The table holds calculated volume per atom, formation energy and density of 18 crystals that contain silver. Method: PET-OMAD-S. Program: UPET. No calculation is needed for the mean atomic mass. The formula gives it.

| crystal | structure | volume per atom (Å³) | mean atomic mass (u) | formation energy (eV/atom) | density (g/cm³) |
|---|---|---|---|---|---|
| Ag3Pd | P6_3/mmc | 16.06 | 107.51 | −0.033 | 11.12 |
| Ag3Sn | Pmmn | 18.10 | 110.58 | −0.047 | 10.15 |
| InAg2Sb | Pmm2 | 21.10 | 113.08 | 0.077 | 8.90 |
| MgAg3 | I4/mmm | 16.92 | 86.98 | −0.172 | 8.53 |
| LuAg2B6 | Cmmm | 10.26 | 50.62 | 0.138 | 8.19 |
| Ag3BiSe4 | C2/m | 22.21 | 106.06 | −0.129 | 7.93 |
| LiCu2AgTe2 | P-3m1 | 18.75 | 82.85 | −0.160 | 7.34 |
| AlAgHg2Se4 | I-42m | 26.35 | 106.49 | −0.383 | 6.71 |
| Cu3AgBr4 | Pm-3m | 19.63 | 77.27 | −0.168 | 6.54 |
| TlCd2AgSe4 | I-42m | 28.26 | 106.62 | −0.348 | 6.27 |
| KAg3Se2 | C2/m | 23.06 | 86.77 | −0.397 | 6.25 |
| GaAg2BSe4 | I-4 | 21.40 | 76.52 | −0.238 | 5.94 |
| In3AgSb2Se2 | P-4m2 | 30.82 | 106.72 | −0.194 | 5.75 |
| RbAg3Br4 | Pm-3m | 26.70 | 91.09 | −0.588 | 5.66 |
| Tl2AgBiCl6 | Fm-3m | 29.20 | 93.83 | −0.866 | 5.34 |
| Li3Ag2 | P4/mmm | 15.81 | 47.31 | −0.152 | 4.97 |
| Al2GaAg3S6 | P31m | 18.05 | 53.30 | −0.622 | 4.90 |
| Rb2AgBiCl6 | Fm-3m | 29.99 | 70.05 | −1.330 | 3.88 |

Where the formation energy is higher, the volume per atom is mostly smaller. Compare Ag3BiSe4 and Al2GaAg3S6. For Ag3BiSe4, the formation energy is −0.129 eV/atom, for Al2GaAg3S6 it is −0.622 eV/atom. So the formation energy of Ag3BiSe4 is higher. But the volume per atom of Ag3BiSe4, 22.21 Å³, is larger than that of Al2GaAg3S6, 18.05 Å³. In3AgSb2Se2 has the largest volume per atom in the table, 30.82 Å³. The smallest volume per atom belongs to LuAg2B6, with 10.26 Å³.